The table lists the formation energy, elastic constant C33 and elastic constant C12 of 10 crystals that contain silicon, calculated with MACE-MPA-0 in MACE.

| crystal | formation energy (eV/atom) | C33 (GPa) | C12 (GPa) |
|---|---|---|---|
| Cd7Si (P4/mmm) | 0.14 | 62.9 | 38.09 |
| LaTiSi (I4_1md) | −0.32 | 111.7 | 61.78 |
| LaAg3Si2 (P6/mmm) | −0.12 | 139.6 | 82.74 |
| Pd3PtSi4 (R3) | −0.42 | 185.6 | 109.01 |
| TiMoSiC (P6_3mc) | −0.53 | 193.1 | 115.98 |
| TiNbSiC (R3m) | −0.65 | 226.4 | 126.45 |
| ZrSi5SnC5 (P3m1) | 0.10 | 315.2 | 89.10 |
| Ru4Si3Ge (R3) | −0.56 | 341.5 | 110.70 |
| Fe4Si3C (R3) | −0.15 | 352.2 | 100.91 |
| WMoSi4 (P4/nmm) | −0.44 | 566.6 | 188.47 |

The elastic constant C12 and the formation energy tend to move in opposite directions. Where the elastic constant C12 is higher, the formation energy is mostly lower. The tendency does not hold for ZrSi5SnC5 and LaTiSi. Although ZrSi5SnC5 has the higher elastic constant C12, 89.10 GPa against 61.78 GPa, its formation energy of 0.10 eV/atom is higher than the −0.32 eV/atom of LaTiSi.

For the 3 crystals that contain titanium, the mean formation energy is −0.50 eV/atom, compared with −0.21 eV/atom for the others. The extremes of formation energy are 0.14 eV/atom for Cd7Si and −0.65 eV/atom for TiNbSiC.